For 6 crystals with the spinel structure that contain selenium, the minimum direct gap, Poisson's ratio and volume per atom were calculated with PBE using GPAW, and the results are collected below. The mean atomic mass was obtained from the formula of each crystal, not calculated.

| crystal | mean atomic mass (u) | minimum direct gap (eV) | Poisson's ratio | volume per atom (Å³) |
|---|---|---|---|---|
| CaY2Se4 | 76 | 2.2 | 0.39 | 30.95 |
| ZnAl2Se4 | 62 | 1.4 | 0.28 | 21.82 |
| Y2MgSe4 | 74 | 1.3 | 0.34 | 28.40 |
| Al2CdSe4 | 69 | 1.3 | 0.32 | 23.47 |
| HgAl2Se4 | 81 | 0.5 | 0.33 | 23.78 |
| Y2ZnSe4 | 80 | 0.3 | 0.31 | 27.24 |

Across the table, a higher Poisson's ratio and a larger volume per atom generally occur together. Al2CdSe4 runs against this trend: its Poisson's ratio is higher than that of Y2ZnSe4 (0.32 against 0.31), yet its volume per atom is smaller (23.47 Å³ against 27.24 Å³).

Volumes from PBE tend to be slightly above measured values, which makes the densities slightly too low.